Calculated density of states near the Fermi level, mean nearest-neighbour distance and density of crystals of three elements

Calculated values of density of states near the Fermi level, mean nearest-neighbour distance and density follow for 8 crystals of three elements. Method: r2SCAN+SOC. Program: the unnamed code. The column of mean atomic mass needs no calculation, only the formula.

```
crystal,DOS within 0.2 eV of the Fermi level (states/eV per atom),mean atomic mass (u),mean nearest-neighbour distance (Å),density (g/cm³)
WSiC2 (R3m),0.4,59,1.93,8.44
Sc2ZrN3 (P-3m1),0.2,37,2.26,5.33
SiSnP2 (I-42d),0.1,52,2.40,4.00
TiWSi4 (F222),0.3,57,2.50,6.97
TiTaSi4 (F222),0.2,57,2.53,6.66
AlInPt6 (P4/mmm),0.7,164,2.74,17.65
TiPd2Sn (Heusler),0.6,95,2.78,9.54
AlInAu6 (P4/mmm),0.3,165,2.86,15.74
```

Of the crystals listed, AlInPt6 has the highest density of states near the Fermi level (0.7 states/eV per atom). The lowest belongs to SiSnP2 (0.1 states/eV per atom). As a rule, though with exceptions, a crystal with a higher density of states near the Fermi level here also has a higher density. WSiC2 goes against this. Its density of states near the Fermi level is higher than that of AlInAu6 (0.4 states/eV per atom against 0.3 states/eV per atom), yet its density is lower (8.44 g/cm³ against 15.74 g/cm³). Among the crystals, the 4 that contain silicon average 0.2 states/eV per atom in density of states near the Fermi level. The others average 0.4 states/eV per atom.